The table lists the band gaps of 21 crystals of space group Cm that contain tellurium, calculated with HSE06@PBE in GPAW. The geometries come from an earlier relaxation with PBE+D3(BJ). Mean atomic mass comes from the formula, not from the calculations.

```
crystal        mean atomic mass (u)  band gap (eV)
Mo4Te3S5                      77.24           0.98
MoTeS                         85.20           1.09
ZrHf2TeSeS4                   87.00           1.15
Ga3In3TeSe5                   89.67           1.04
W4TeS7                        90.62           1.33
In4TeSeS2                     91.25           1.07
In6Te2SeS3                    93.27           0.75
Ga3In3Te2Se4                  93.73           0.97
Mo5Te3Se7                     94.36           1.09
In4Te2SeS                    103.19           0.82
In2TeSe                      109.05           0.69
GaIn3Te4                     115.57           0.22
WMoTe3S                      115.77           0.96
InBi2SbTe3Se3                127.43           0.41
Bi3SbTe3SeS2                 127.46           0.94
BiSb3Te5Se                   129.12           0.00
Bi3SbTe3Se2S                 132.15           0.67
Bi3SbTe3Se3                  136.84           0.62
Bi2Sb2Te5Se                  137.85           0.27
GeSnBi3SbTe8                 140.06           0.29
Bi3SbTe6                     151.43           0.43
```

Of all entries, W4TeS7 has the largest band gap, at 1.33 eV, while BiSb3Te5Se has the smallest, at 0.00 eV. The mean atomic mass mostly falls as the band gap rises: a larger band gap tends to come with a lower mean atomic mass. Bi3SbTe3Se2S goes against this: its band gap is larger than that of GaIn3Te4 (0.67 eV against 0.22 eV), yet its mean atomic mass is higher (132.15 u against 115.57 u). Bi3SbTe6 is another exception: its band gap is larger than that of BiSb3Te5Se (0.43 eV against 0.00 eV), yet its mean atomic mass of 151.43 u is higher than the 129.12 u of BiSb3Te5Se. For the 8 crystals that contain antimony, the band gap averages 0.45 eV. For the others it averages 0.94 eV.